### Chlorine-doped crystals: distance to the site's neighbours and change in volume per atom

Calculations with r2SCAN, run in the unnamed plane-wave code, supplied the distance to the site's neighbours and change in volume per atom of the 10 chlorine-doped crystals collected in the table below.

| crystal | crystal structure | defect | mean distance to neighbours (Å) | change in volume (%) |
|---|---|---|---|---|
| LaBr3 | P6_3/m | Cl-doped, cell of 24 atoms | 3.435 | −0.8 |
| LiInSe2 | I4_1/amd | Cl-doped, cell of 32 atoms | 2.863 | −0.6 |
| PdTe | NiAs type | Cl-doped, cell of 48 atoms | 2.861 | −0.4 |
| GaAs | zinc blende | Cl-doped, cell of 54 atoms | 2.707 | 1.8 |
| Na2BiSbO4 | C2 | Cl-doped, cell of 32 atoms | 2.703 | 5.7 |
| AlP | zinc blende | Cl-doped, cell of 54 atoms | 2.647 | 0.2 |
| Zr3O | P6_322 | Cl-doped, cell of 24 atoms | 2.474 | 3.3 |
| V5S4 | I4/m | Cl-doped, cell of 27 atoms | 2.464 | 0.3 |
| SrCaRu2O6 | Amm2 | Cl-doped, cell of 30 atoms | 2.251 | 4.5 |
| CoPtO2 | R-3m | Cl-doped, cell of 28 atoms | 2.103 | 4.0 |

The largest distance to the site's neighbours in the table belongs to Cl-doped LaBr3, at 3.435 Å, while Cl-doped CoPtO2 sits at the other end with 2.103 Å. The change in volume per atom and the distance to the site's neighbours tend to pull in opposite directions: where the change in volume per atom is larger, the distance to the site's neighbours is usually smaller. Not every crystal follows suit. Although Cl-doped Na2BiSbO4 exceeds Cl-doped V5S4 in change in volume per atom, with 5.7 % against 0.3 %, its distance to the site's neighbours of 2.703 Å is larger than that of Cl-doped V5S4, which is 2.464 Å. The same kind of departure appears for Cl-doped GaAs and Cl-doped AlP. Here Cl-doped GaAs is the crystal with the larger change in volume per atom, at 1.8 % rather than 0.2 %, but its distance to the site's neighbours, 2.707 Å, is larger than the 2.647 Å of Cl-doped AlP. Taken as a group, the 4 crystals that contain oxygen reach an average distance to the site's neighbours of 2.383 Å, whereas the rest average 2.829 Å.